**Density and formation energy of crystals that contain mercury**

Data: density and formation energy of 12 crystals that contain mercury, each value calculated in the unnamed plane-wave code with r2SCAN+D3(BJ)-ATM.

| crystal | structure | density (g/cm³) | formation energy (eV/atom) |
|---|---|---|---|
| HgSe | rock salt | 9.96 | -0.14 |
| HgSe | wurtzite | 7.95 | -0.24 |
| Hg4TeSe3 | P-43m | 7.92 | -0.22 |
| Hg4TeSe3 | P3m1 | 7.90 | -0.21 |
| Hg8Te2Se3S3 | P3m1 | 7.78 | -0.21 |
| Hg2SeS | P-4m2 | 7.75 | -0.25 |
| Hg3SeS2 | Cm | 7.68 | -0.25 |
| Zn2Hg2Te3S | Pmm2 | 6.80 | -0.39 |
| Zn3Hg3Se2S4 | P1 | 6.42 | -0.59 |
| SrHgPI | Pmm2 | 5.47 | -0.93 |
| Mg2Cd2HgTe2Se3 | P1 | 5.33 | -0.80 |
| Mg2Cd2HgSe5 | C2 | 5.24 | -0.93 |

The highest density belongs to HgSe (rock salt) (9.96 g/cm³), the lowest density to Mg2Cd2HgSe5 (5.24 g/cm³). Crystals with a higher formation energy mostly have a higher density as well. An exception: Hg8Te2Se3S3, with a higher formation energy than HgSe (wurtzite) (-0.21 eV/atom against -0.24 eV/atom), has a density of 7.78 g/cm³, which is lower than the 7.95 g/cm³ of HgSe (wurtzite).